Values of density, minimum direct gap, mean nearest-neighbour distance and formation energy are given for 11 crystals of three elements. They were obtained from r2SCAN+D3(BJ) calculations run in the unnamed plane-wave code.

```
crystal,structure,density (g/cm³),minimum direct gap (eV),mean nearest-neighbour distance (Å),formation energy (eV/atom)
ScNbS4,I-4,2.73,2.3,2.306,-1.33
Na6CdBr8,Fm-3m,3.66,4.0,2.872,-1.82
Zr3SnO8,Immm,5.71,3.3,2.076,-3.24
BiTeF,P6_3mc,7.29,1.7,2.692,-1.21
Hf3TiO8,Pmm2,9.17,3.3,1.988,-3.63
Te3H8C16,P2_12_12_1,2.66,2.2,1.282,0.17
ZrHfO4,Pmmn,8.32,4.8,2.066,-3.78
HfSiS4,I4_1/amd,4.50,2.2,2.196,-1.25
La2Si2O7,P2_1/m,4.59,5.5,1.756,-3.50
NbAlO4,Pbcn,5.11,3.3,1.879,-3.10
TiGeO4,Cmmm,5.20,1.7,1.902,-2.60
```

Averaged over the 6 crystals that contain oxygen, the minimum direct gap is 3.6 eV. The average over the others is 2.5 eV. A larger minimum direct gap mostly goes with a lower formation energy in these crystals. An exception is ScNbS4: its minimum direct gap is larger than that of TiGeO4 (2.3 eV against 1.7 eV), yet its formation energy is higher (-1.33 eV/atom against -2.60 eV/atom). Another exception concerns Na6CdBr8 and Zr3SnO8. Although Na6CdBr8 has a larger minimum direct gap than Zr3SnO8 (4.0 eV against 3.3 eV), its formation energy is higher: -1.82 eV/atom against -3.24 eV/atom.